Crystals that contain thallium: density and Fermi velocity

This page gathers density and Fermi velocity for 12 crystals that contain thallium. None of these numbers are measured. They come from r2SCAN calculations run in VASP 6.6.1.

```
crystal,structure,density (g/cm³),mean Fermi velocity (×10⁵ m/s)
BaTl2,P6/mmm,8.6,5.81
TlAs2,P6/mmm,8.5,10.12
TlSe,rock salt,8.7,7.74
In2Tl,P6/mmm,8.6,10.55
Lu2TlAg,Heusler,11.5,4.08
TlCuO2,P-4m2,8.7,1.30
TlAuTe2,I-4m2,8.9,5.66
InTlPt,half-Heusler,12.3,9.32
YTl,CsCl type,9.0,4.32
TlAuSe2,I-4m2,9.0,3.96
TlAgSe2,I-4m2,7.7,5.12
AlTl3,P-6m2,9.7,9.19
```

The Fermi velocity ranges from 1.30 ×10⁵ m/s for TlCuO2 up to 10.55 ×10⁵ m/s for In2Tl. Knowing the density of one of these crystals tells you little about its Fermi velocity. BaTl2 and TlAs2 have nearly the same density (8.6 g/cm³ and 8.5 g/cm³), but their Fermi velocity differs clearly: 5.81 ×10⁵ m/s against 10.12 ×10⁵ m/s.